# Crystals of the CsCl type: calculated Fermi velocities

For 9 crystals of the CsCl type, the Fermi velocities were calculated with LDA (VWN) using FLEUR MaX-R8.1, and the results are collected in the table below. The crystal structures were relaxed beforehand with PBE. Note on the mean atomic mass: it follows from the composition and is not an output of the calculations.

```
crystal  mean atomic mass (u)  mean Fermi velocity (×10⁵ m/s)
InRh                    108.9                            3.89
AlIr                    109.6                            4.26
TiNi                     53.3                            3.32
AuPd                    151.7                            4.45
GaCo                     64.3                            2.53
TiW                     115.9                            4.43
InSb                    118.3                           11.36
MgAu                    110.6                           13.01
TiFe                     51.9                            3.89
```

On the whole, the Fermi velocity tends to rise with the mean atomic mass. AuPd and MgAu go against this tendency. AuPd has the higher mean atomic mass (151.7 u against 110.6 u), yet its Fermi velocity is lower (4.45 ×10⁵ m/s against 13.01 ×10⁵ m/s). Of the crystals listed, MgAu has the highest Fermi velocity (13.01 ×10⁵ m/s) and GaCo the lowest (2.53 ×10⁵ m/s).